Values of formation energy, maximum atomic spin moment and volume per atom in crystals that contain silicon

What follows is a table of formation energy, maximum atomic spin moment and volume per atom for 9 crystals that contain silicon, computed with PBE+U in VASP. Only the mean atomic mass is not a calculated value here. It is taken from the formula of each crystal.

```
crystal	formation energy (eV/atom)	max. spin moment of an atom (μB)	volume per atom (Å³)	mean atomic mass (u)
EuOs2Si2 (Fddd)	-0.514	6.7	19.5	117.7
Gd2Ir3Si5 (Ibam)	-0.958	6.9	16.9	103.2
Eu4Al2Si3 (P6_3/mmc)	-0.248	6.8	25.6	82.9
GdCo2SiC (Cmcm)	-0.545	6.9	13.3	63.0
Gd2Zn2SiO7 (P-42_1m)	-3.012	6.8	13.3	48.8
Rb3CrSi2O7 (C2/c)	-2.621	2.9	18.2	36.7
Sr2Cr2SiO7 (P2_1)	-2.871	2.9	13.8	34.9
Sr2FeSi2O7 (P-42_1m)	-3.132	3.7	14.6	33.3
CaMnSiO4 (Pnma)	-3.064	4.6	13.2	26.7
```

There is a tendency for a higher formation energy to go with a larger volume per atom. It is a tendency, not a strict rule. An example that does not fit is GdCo2SiC, whose formation energy of -0.545 eV/atom is higher than the -3.132 eV/atom of Sr2FeSi2O7, while its volume per atom, at 13.3 Å³, is smaller than the 14.6 Å³ of Sr2FeSi2O7.

Eu4Al2Si3 has the largest volume per atom in the table, at 25.6 Å³. The smallest volume per atom belongs to CaMnSiO4, at 13.2 Å³. If you separate out the 5 crystals that contain oxygen, their mean volume per atom is 14.6 Å³, compared with 18.8 Å³ for the rest.